The table below lists maximum gap near the Fermi level, outward shift of the neighbours and maximum shift of a host atom for 12 point defects in crystals that contain nitrogen, all calculated with PBEsol in VASP 6.6.1.

\begin{tabular}{lrrrrr}
\hline
crystal & crystal structure & defect & max. gap near the Fermi level (eV) & mean outward shift of neighbours (Å) & max. shift of a host atom (Å) \\
\hline
GaN & wurtzite & N vacancy, cell of 35 atoms & 2.158 & -0.055 & 0.06 \\
Sc5InN6 & P-3m1 & In-on-Sc antisite (site 3 of 3), cell of 36 atoms & 0.608 & 0.072 & 0.07 \\
Al3GaB2N6 & Cm & B vacancy (site 2 of 2), cell of 35 atoms & 3.464 & 0.365 & 0.51 \\
HfSi5N8 & I-4 & Si vacancy (site 1 of 2), cell of 27 atoms & 1.045 & -0.116 & 0.88 \\
YScIn2N4 & Pmm2 & N vacancy (site 1 of 4), cell of 31 atoms & 0.685 & -0.009 & 0.11 \\
ScAlInN3 & P3m1 & N vacancy (next to 3 Al and 3 Sc), cell of 23 atoms & 0.676 & 0.053 & 0.08 \\
ScInN2 & P4/mmm & N-on-In antisite, cell of 32 atoms & 0.416 & -0.007 & 0.47 \\
Si2GeSn3N8 & Pm & Si-on-Sn antisite (site 1 of 3), cell of 28 atoms & 1.430 & -0.247 & 0.32 \\
AlBN2 & R3m & Al-on-B antisite, cell of 28 atoms & 2.951 & 0.215 & 0.22 \\
BeSiN2 & I-42d & Be-on-Si antisite, cell of 32 atoms & 3.287 & 0.019 & 0.04 \\
Sc2InN3 & I4/mmm & In vacancy, cell of 29 atoms & 0.506 & 0.139 & 0.17 \\
AlInBN3 & Cm & B-on-Al antisite (site 2 of 2), cell of 36 atoms & 0.759 & -0.102 & 0.29 \\
\hline
\end{tabular}

In this set the maximum gap near the Fermi level is largest for the B vacancy in Al3GaB2N6 (3.464 eV) and smallest for the N-on-In antisite in ScInN2 (0.416 eV). In this set, the maximum gap near the Fermi level does not follow the outward shift of the neighbours in any recognizable way. Among the 6 crystals that contain indium, the maximum gap near the Fermi level averages 0.608 eV. The remaining crystals average 2.389 eV.